Calculations with MACE-MPA-0 in MACE 0.3.16 gave the mean nearest-neighbour distance, formation energy, maximum zone-centre phonon frequency without LO shift and density of 15 crystals of space group P4/mmm shown in the table.

| crystal | mean nearest-neighbour distance (Å) | formation energy (eV/atom) | max. phonon at Γ, no LO shift (cm⁻¹) | density (g/cm³) |
|---|---|---|---|---|
| InPbS2 | 2.929 | -0.439 | 144.7 | 6.371 |
| ZnNiRu2 | 2.607 | 0.199 | 206.6 | 10.367 |
| Cu2AgRu | 2.645 | 0.315 | 208.0 | 9.984 |
| Co2RhMo | 2.616 | -0.019 | 218.3 | 10.350 |
| Fe4Co3Pt | 2.497 | -0.063 | 257.6 | 10.055 |
| Ti2MnCo | 2.558 | -0.405 | 317.9 | 6.694 |
| TaMoCN | 2.192 | -0.479 | 375.8 | 11.943 |
| NaTi2SbC | 2.343 | -0.168 | 379.0 | 4.926 |
| TiTaSn2O6 | 2.145 | -2.259 | 545.6 | 7.099 |
| Ba2Na3LaO6 | 2.305 | -1.965 | 563.3 | 4.421 |
| BaTi2SnO6 | 2.148 | -2.784 | 648.1 | 5.831 |
| TaPb2SbO6 | 2.200 | -1.776 | 672.5 | 9.097 |
| LiScNb2O6 | 2.148 | -2.456 | 710.8 | 4.368 |
| ScAlGa2O6 | 2.051 | -1.699 | 755.4 | 4.226 |
| LuSc2AlO6 | 2.029 | -2.684 | 850.8 | 5.303 |

The data show a general tendency for maximum zone-centre phonon frequency without LO shift to fall as density rises. One exception: density is 11.943 g/cm³ for TaMoCN and 6.371 g/cm³ for InPbS2, while maximum zone-centre phonon frequency without LO shift is 375.8 cm⁻¹ for TaMoCN and 144.7 cm⁻¹ for InPbS2, so the maximum zone-centre phonon frequency without LO shift of TaMoCN is higher despite its higher density. Another case: TaPb2SbO6 has a higher density than NaTi2SbC (9.097 g/cm³ vs. 4.926 g/cm³), while the maximum zone-centre phonon frequency without LO shift of TaPb2SbO6 (672.5 cm⁻¹) is higher than that of NaTi2SbC (379.0 cm⁻¹). Of all entries, TaMoCN has the highest density, at 11.943 g/cm³, and ScAlGa2O6 the lowest, at 4.226 g/cm³. For the 3 entries that contain scandium, the mean density is 4.632 g/cm³. It is 8.095 g/cm³ for all other entries.